A data brief on crystals of space group P6_3/mmc that contain selenium: mean nearest-neighbour distance, formation energy and band gap

This brief collects calculated values of mean nearest-neighbour distance, formation energy and band gap for 7 crystals of space group P6_3/mmc that contain selenium. All calculations were done with PBE+D3(BJ) in VASP 6.6.1.

| crystal | mean nearest-neighbour distance (Å) | formation energy (eV/atom) | band gap (eV) |
|---|---|---|---|
| ZrSe2 | 2.70 | −1.19 | 0.000 |
| CdSe | 2.65 | −0.46 | 0.201 |
| Mg2SbSe2 | 2.65 | −0.45 | 0.000 |
| NbSe2 | 2.59 | −0.86 | 0.000 |
| WSe2 | 2.54 | −0.55 | 0.863 |
| W3MoSe8 | 2.53 | −0.59 | 0.813 |
| MoSe2 | 2.53 | −0.68 | 0.730 |

In most cases, a crystal whose mean nearest-neighbour distance is larger has a smaller band gap. Compare CdSe with NbSe2: the mean nearest-neighbour distance is 2.65 Å for CdSe and 2.59 Å for NbSe2, so CdSe has the larger mean nearest-neighbour distance. Its band gap, however, is larger, 0.201 eV against 0.000 eV.